**Calculated net spin moment per atom and density of states near the Fermi level for crystals that contain thorium**

This brief covers 6 crystals that contain thorium. For each, it gives net spin moment per atom and density of states near the Fermi level. The values come from r2SCAN calculations run in the unnamed plane-wave code. Structure relaxation used a different method: PBEsol.

| crystal | structure | net moment per atom (μB) | DOS within 0.2 eV of the Fermi level (states/eV per atom) |
|---|---|---|---|
| ThMnSe3 | Cmcm | 1.00 | 0.041 |
| ThCo2As2 | P4/nmm | 0.13 | 0.354 |
| ThCrSe3 | Cmcm | 0.76 | 0.423 |
| ThCo2Si2 | I4/mmm | 0.25 | 0.578 |
| ThNi5 | P6/mmm | 0.23 | 0.774 |
| ThCo5 | P6/mmm | 1.14 | 1.089 |

Knowing the density of states near the Fermi level of a crystal here says little about its net spin moment per atom. ThCo5 has the largest net spin moment per atom in the table: 1.14 μB. ThCo2As2 has the smallest: 0.13 μB.